# Band gap, mean nearest-neighbour distance and surface energy of films with (0001) faces

Listed: band gap, mean nearest-neighbour distance and surface energy of 6 films with (0001) faces, computed with PBEsol in VASP 6.6.1.

\begin{tabular}{lrrrrr}
\hline
crystal & crystal structure & film & band gap (eV) & mean nearest-neighbour distance (Å) & surface energy (J/m²) \\
\hline
Te(0001) & P3\_121 & 5.9 Å & 0.51 & 3.03 & 0.2 \\
Bi2O3(0001) & R-3c & 6.9 Å & 2.10 & 2.17 & 0.5 \\
Mg2Pt3O8(0001) & R-3m & 9.7 Å & 1.71 & 2.01 & 0.7 \\
Ce2O3(0001) & P-3m1 & 17.8 Å & 0.00 & 2.36 & 0.8 \\
LiFe6Ge4(0001) & R-3m & 12.7 Å & 0.00 & 2.43 & 1.7 \\
Ru(0001) & hcp & 12.7 Å & 0.00 & 2.59 & 3.0 \\
\hline
\end{tabular}

Averaged over the 3 crystals that contain oxygen, the band gap is 1.27 eV. Over the remaining crystals it is 0.17 eV. A tendency is seen: as the band gap rises, the surface energy mostly falls. The trend is not followed by Bi2O3(0001) and Te(0001). The band gap of Bi2O3(0001) is larger (2.10 eV, against 0.51 eV for Te(0001)), while the surface energy of Bi2O3(0001), at 0.5 J/m², is higher than the 0.2 J/m² of Te(0001).